## Table of crystals with the wurtzite structure: density, lattice parameter c and band gap

Calculated density, lattice parameter c and band gap are given for 17 crystals with the wurtzite structure. The calculations were done with revTPSS in VASP.

```
crystal  density (g/cm³)  c (Å)  band gap (eV)
NbN                  6.7  6.102            0.0
GeSn                 5.5  7.113            0.0
InAs                 5.5  7.085            0.0
InSb                 5.6  7.589            0.0
InN                  6.7  5.752            0.0
CuSe                 5.9  6.648            0.0
GaSb                 5.5  7.109            0.2
SiSn                 4.5  6.975            0.2
GaAs                 5.3  6.581            0.7
ZnO                  5.6  5.222            0.7
InP                  4.7  6.852            0.7
CdS                  4.7  6.780            1.3
GaN                  6.0  5.201            1.7
AlAs                 3.7  6.592            1.8
SiC                  3.2  5.049            2.1
MgSe                 3.2  6.817            2.9
BeSe                 4.2  6.005            3.3
```

A steady rise in density is seen down the group: AlAs 3.7 g/cm³, GaAs 5.3 g/cm³, InAs 5.5 g/cm³. Only one element is changed. The density and the band gap tend to move in opposite directions. A higher density is mostly found with a smaller band gap. GaN is an exception. Its density is higher than that of SiSn (6.0 g/cm³ against 4.5 g/cm³). Yet its band gap, 1.7 eV, is larger than that of SiSn, 0.2 eV.